# Computed minimum optical phonon frequency and elastic constant C33 for elemental crystals

In a series of UPET 0.3.1 calculations with PET-OMAD-S, the minimum optical phonon frequency and elastic constant C33 were determined for 10 elemental crystals, and the table summarizes the outcome.

```
crystal  structure  min. optical phonon at Γ (cm⁻¹)  C33 (GPa)
Y              hcp                             94.0         65
Ta             hcp                             92.9        282
Ag        P6_3/mmc                             59.1        187
Lu             hcp                             65.8         98
Sc             hcp                            135.3         79
Se          P3_221                            113.9         68
Hf             hcp                             76.2        176
Bi            R-3m                             64.2         40
Sn        I4_1/amd                             40.9        104
Sb            R-3m                             92.0         48
```

Comparing the elastic constant C33 with the minimum optical phonon frequency, we find no consistent pattern in these data.